Below are the minimum direct gaps of 18 crystals that contain germanium. They were calculated with LDA. The program was Quantum ESPRESSO. The structures used here were not relaxed with the same method. Their relaxation had been done with PBEsol. The mean atomic mass is fixed by the composition. It was not calculated.

```json
[
  {"crystal": "Ge4PbTe2Se3 (R3m)", "mean atomic mass (u)": 99, "minimum direct gap (eV)": 0.312},
  {"crystal": "Sc2GeTe2Se2 (Imm2)", "mean atomic mass (u)": 82, "minimum direct gap (eV)": 0.183},
  {"crystal": "Ge5Te2Se2S (Cm)", "mean atomic mass (u)": 81, "minimum direct gap (eV)": 0.301},
  {"crystal": "Hf5GeN8 (R-3m)", "mean atomic mass (u)": 77, "minimum direct gap (eV)": 0.767},
  {"crystal": "WGe3Pb3O12 (R3)", "mean atomic mass (u)": 64, "minimum direct gap (eV)": 3.610},
  {"crystal": "Cs2GeCl6 (Fm-3m)", "mean atomic mass (u)": 61, "minimum direct gap (eV)": 1.998},
  {"crystal": "SiGe (C2/m)", "mean atomic mass (u)": 50, "minimum direct gap (eV)": 0.646},
  {"crystal": "GeSnO4 (C2)", "mean atomic mass (u)": 43, "minimum direct gap (eV)": 2.418},
  {"crystal": "Ge2N2O (Cmc2_1)", "mean atomic mass (u)": 38, "minimum direct gap (eV)": 2.902},
  {"crystal": "Si5Ge (Imm2)", "mean atomic mass (u)": 36, "minimum direct gap (eV)": 0.935},
  {"crystal": "GeO2 (P3_221)", "mean atomic mass (u)": 35, "minimum direct gap (eV)": 3.361},
  {"crystal": "GeSiC2 (R3m)", "mean atomic mass (u)": 31, "minimum direct gap (eV)": 2.695},
  {"crystal": "CaTi2GeO6 (Fm-3m)", "mean atomic mass (u)": 30, "minimum direct gap (eV)": 1.926},
  {"crystal": "Si3Ge3N8 (P-6)", "mean atomic mass (u)": 30, "minimum direct gap (eV)": 3.211},
  {"crystal": "K2GeF6 (P-3m1)", "mean atomic mass (u)": 29, "minimum direct gap (eV)": 5.882},
  {"crystal": "Si3GeO8 (Immm)", "mean atomic mass (u)": 24, "minimum direct gap (eV)": 3.784},
  {"crystal": "Si3GeO8 (C2)", "mean atomic mass (u)": 24, "minimum direct gap (eV)": 4.660},
  {"crystal": "Si5GeN8 (R-3m)", "mean atomic mass (u)": 23, "minimum direct gap (eV)": 2.315}
]
```

No crystal in the table has a minimum direct gap above that of K2GeF6, which is 5.882 eV. None has a minimum direct gap below that of Sc2GeTe2Se2, which is 0.183 eV. The table shows a tendency. The mean atomic mass mostly falls as the minimum direct gap grows. WGe3Pb3O12 and CaTi2GeO6 form an exception. WGe3Pb3O12 has the larger minimum direct gap of the two, with 3.610 eV against 1.926 eV. Its mean atomic mass, however, is higher, with 64 u against 30 u. Likewise, GeO2 has a larger minimum direct gap than Si5GeN8, with 3.361 eV against 2.315 eV. Despite this, the mean atomic mass of GeO2 is higher than that of Si5GeN8, with 35 u against 23 u. Of the crystals in the table, 3 contain selenium. For these, the minimum direct gap averages 0.265 eV. For the rest, it averages 2.741 eV.